**Band gap and elastic constant C11 of crystals of space group I-4m2**

We begin with a table of 9 crystals of space group I-4m2 and their band gap and elastic constant C11. The values come from calculations with PBEsol, carried out in VASP. It should be kept in mind that these calculations say nothing about whether every crystal here can be made. Some are known only as calculated structures.

\begin{tabular}{lrr}
\hline
crystal & band gap (eV) & C11 (GPa) \\
\hline
Si2GeC3 & 1.319 & 475 \\
Si2SnC3 & 1.045 & 411 \\
Si2PbC3 & 1.039 & 379 \\
ScTaGe2O8 & 3.813 & 365 \\
HfGe2SnO8 & 2.366 & 350 \\
MgZn4O5 & 0.994 & 216 \\
In2BAs2P & 0.000 & 114 \\
MgCd4Se5 & 0.808 & 77 \\
Mg3Hg2Se5 & 0.563 & 74 \\
\hline
\end{tabular}

There is a tendency in the table for the elastic constant C11 to be higher where the band gap is larger. ScTaGe2O8 and Si2GeC3 are one example that goes against this tendency. ScTaGe2O8 has the larger band gap (3.813 eV against 1.319 eV), but its elastic constant C11 is lower: 365 GPa against 475 GPa. The elastic constant C11 ranges from 74 GPa for Mg3Hg2Se5 to 475 GPa for Si2GeC3.